Mean nearest-neighbour distance and density of crystals that contain selenium

The table lists the mean nearest-neighbour distance and density of 6 crystals that contain selenium, calculated with PBE+SOC in VASP 6.6.1. Mean atomic mass is set by the formula alone and is not a calculated quantity.

| crystal | structure | mean atomic mass (u) | mean nearest-neighbour distance (Å) | density (g/cm³) |
|---|---|---|---|---|
| MgSe | rock salt | 52 | 2.753 | 4.11 |
| GeSe | rock salt | 76 | 2.833 | 5.54 |
| SnPbSeS | R3m | 109 | 2.963 | 6.65 |
| SnSe | rock salt | 99 | 3.026 | 5.92 |
| Pb2SeS | P4/mmm | 131 | 3.048 | 7.69 |
| PbSe | rock salt | 143 | 3.100 | 7.98 |

Of all entries, PbSe has the largest mean nearest-neighbour distance, at 3.100 Å, and MgSe the smallest, at 2.753 Å. Looking across the table, mean nearest-neighbour distance and mean atomic mass mostly move together, a larger mean nearest-neighbour distance usually meaning a higher mean atomic mass. Compare SnSe and SnPbSeS: SnSe has the larger mean nearest-neighbour distance, 3.026 Å against 2.963 Å, yet its mean atomic mass of 99 u is lower than the 109 u found for SnPbSeS. The series GeSe 2.833 Å, SnSe 3.026 Å, PbSe 3.100 Å shows the mean nearest-neighbour distance going up at each step down the group.